Point defects in crystals that contain aluminium: gap between filled and empty levels and maximum atomic spin moment

For 13 point defects in crystals that contain aluminium, gap between filled and empty levels and maximum atomic spin moment were calculated with PBE0@PBE in GPAW and are tabulated below. All crystal structures had been relaxed with r2SCAN prior to these calculations.

| crystal | crystal structure | defect | gap between filled and empty levels (eV) | max. spin moment of an atom (μB) |
|---|---|---|---|---|
| YAlO3 | R32 | Hf-doped, cell of 40 atoms | 1.937 | 0.366 |
| AlGa2N3 | Imm2 | Al vacancy, cell of 29 atoms | 1.562 | 0.230 |
| AlN | zinc blende | Al vacancy, cell of 53 atoms | 1.040 | 0.225 |
| Cs2Al2As2O7 | Imm2 | N-doped, cell of 26 atoms | 3.303 | 0.279 |
| LaY2AlO6 | R3 | 8.33% N | 2.992 | 0.254 |
| AlBN2 | P3m1 | Ge-doped, cell of 36 atoms | 1.825 | 0.133 |
| YAlGa4N6 | Cm | Ga vacancy (site 2 of 2), cell of 35 atoms | 1.887 | 0.254 |
| Al4AsP3 | Pm | Al-on-P antisite (site 1 of 3), cell of 32 atoms | 1.162 | 0.197 |
| LuAl3O6 | R3 | Al vacancy (site 1 of 3), cell of 39 atoms | 2.507 | 0.300 |
| Zn3Al2S6 | R3 | As-doped, cell of 33 atoms | 2.361 | 0.281 |
| Al2O3 | R-3c | P-doped, cell of 40 atoms | 2.839 | 0.286 |
| NbAlO4 | C2/m | 25% Sn | 2.842 | 0.415 |
| ZnAl2Se4 | I-4 | Al vacancy (site 1 of 2), cell of 34 atoms | 1.920 | 0.197 |

A larger maximum atomic spin moment tends to go with a larger gap between filled and empty levels. The trend does not hold for Hf-doped YAlO3 and LaY2AlO6 with 8.33% N: with a larger maximum atomic spin moment (0.366 μB against 0.254 μB), Hf-doped YAlO3 has a smaller gap between filled and empty levels (1.937 eV against 2.992 eV). The trend also fails for the Al vacancy in AlN versus Ge-doped AlBN2, where the larger maximum atomic spin moment of the Al vacancy in AlN (0.225 μB vs. 0.133 μB) is accompanied by a smaller gap between filled and empty levels (1.040 eV vs. 1.825 eV). Among these crystals, NbAlO4 with 25% Sn shows the largest maximum atomic spin moment and Ge-doped AlBN2 the smallest, with 0.415 μB and 0.133 μB.